The table lists formation energy and mean nearest-neighbour distance for 12 crystals that contain palladium, calculated with PBEsol in VASP. The mean atomic mass derives from the composition alone and was not part of the calculations.

| crystal | mean atomic mass (u) | formation energy (eV/atom) | mean nearest-neighbour distance (Å) |
|---|---|---|---|
| Hg2Pd (P4/mmm) | 169.20 | −0.1761 | 2.776 |
| AgAu3Pd2 (C2/m) | 151.94 | −0.0745 | 2.816 |
| Pd3Pt3SiGe2 (P-6) | 119.76 | −0.5939 | 2.475 |
| MnFe2Pd5Pt2 (P4mm) | 108.89 | −0.0619 | 2.642 |
| Zr6ZnPd (Pm-3) | 89.89 | −0.2322 | 2.781 |
| FeCoPd2 (Pmmm) | 81.90 | 0.0204 | 2.626 |
| Cu4PdSn (F-43m) | 79.89 | −0.0889 | 2.561 |
| CoPd3SiGe3 (Pm) | 78.02 | −0.4895 | 2.404 |
| MnFe4Ni8PdPt2 (Fmm2) | 77.78 | −0.0710 | 2.487 |
| Cu3Pd3Si2 (Pmmm) | 70.76 | −0.3220 | 2.577 |
| NiPdSi2 (Pm) | 55.32 | −0.5840 | 2.328 |
| Co3PdRuSi10 (Imm2) | 44.34 | −0.4798 | 2.312 |

Crystals with a larger mean nearest-neighbour distance tend to have a higher mean atomic mass. Against the trend, FeCoPd2, although its mean nearest-neighbour distance (2.626 Å) is larger than that of Pd3Pt3SiGe2 (2.475 Å), has a mean atomic mass of 81.90 u, which is lower than the 119.76 u of Pd3Pt3SiGe2. The largest mean nearest-neighbour distance in the table belongs to AgAu3Pd2 (2.816 Å), the smallest mean nearest-neighbour distance to Co3PdRuSi10 (2.312 Å). These results do not indicate whether every crystal listed can be made. Some of them exist only on paper.